Table of outward shift of the neighbours, maximum shift of a host atom and gap between filled and empty levels for point defects in crystals that contain oxygen

Calculated values of outward shift of the neighbours, maximum shift of a host atom and gap between filled and empty levels are given for 18 point defects in crystals that contain oxygen. All calculations were carried out in VASP at the LDA level.

| crystal | crystal structure | defect | mean outward shift of neighbours (Å) | max. shift of a host atom (Å) | gap between filled and empty levels (eV) |
|---|---|---|---|---|---|
| ZrPbBi2O6 | R3 | Bi vacancy (site 1 of 2), cell of 29 atoms | 0.39 | 0.602 | 0.000 |
| MgZnO2 | P3m1 | Zn vacancy, +1.5% biaxial strain in the (0001) plane, cell of 35 atoms | 0.28 | 0.569 | 0.000 |
| Cd2SnO4 | spinel | Sn vacancy, cell of 27 atoms | 0.26 | 0.264 | 0.000 |
| LiAsO3 | R-3 | As vacancy, cell of 39 atoms | 0.18 | 0.389 | 0.055 |
| MgZn2O3 | Cm | Zn vacancy (site 2 of 4), cell of 23 atoms | 0.14 | 0.172 | 0.000 |
| Mg2AlGa3O8 | Imm2 | Ga vacancy (6-fold site), cell of 27 atoms | 0.14 | 0.186 | 0.000 |
| Ba2SrTi3O9 | P4mm | Ti vacancy (site 2 of 3), cell of 29 atoms | 0.12 | 0.201 | 0.000 |
| Ba2CaWO6 | I4/m | Ba vacancy, cell of 29 atoms | 0.09 | 0.294 | 0.000 |
| HfSnO4 | P2_1/m | O vacancy (next to 1 Hf and 3 Sn), cell of 23 atoms | 0.07 | 0.479 | 1.801 |
| Ga3PO7 | R3m | Ga vacancy, cell of 32 atoms | 0.06 | 0.318 | 0.000 |
| Mg2TiGeO6 | R3 | Ti-on-Ge antisite, cell of 40 atoms | 0.04 | 0.062 | 3.387 |
| Mg2ZnO3 | P-3m1 | O vacancy (next to 3 Mg and 3 Zn), +1.2% biaxial strain in the (0001) plane, cell of 23 atoms | -0.04 | 0.142 | 1.950 |
| Al3GaO6 | R3 | Al-on-Ga antisite, cell of 40 atoms | -0.05 | 0.062 | 5.253 |
| ZrSiO4 | I4_1/amd | Si-on-Zr antisite, cell of 36 atoms | -0.05 | 0.456 | 3.605 |
| ScZnInO4 | R3m | O vacancy (next to 1 Sc and 3 Zn), cell of 27 atoms | -0.07 | 0.156 | 1.059 |
| Mg3Zn2CdO6 | P3m1 | O vacancy (next to 1 Mg and 3 Zn), cell of 35 atoms | -0.12 | 0.160 | 0.594 |
| Zn2GeSnO6 | R3 | Ge-on-Sn antisite, cell of 40 atoms | -0.13 | 0.192 | 1.970 |
| SiO2 | P3_121 | O vacancy, cell of 26 atoms | -0.31 | 0.669 | 5.412 |

A tendency is seen for the gap between filled and empty levels to be smaller where the outward shift of the neighbours is larger. One deviation is found for the Ti-on-Ge antisite in Mg2TiGeO6 and the O vacancy in Mg3Zn2CdO6. The outward shift of the neighbours is 0.04 Å for the Ti-on-Ge antisite in Mg2TiGeO6 and -0.12 Å for the O vacancy in Mg3Zn2CdO6, while the gap between filled and empty levels is 3.387 eV and 0.594 eV, so the gap between filled and empty levels of the Ti-on-Ge antisite in Mg2TiGeO6 is larger despite its larger outward shift of the neighbours.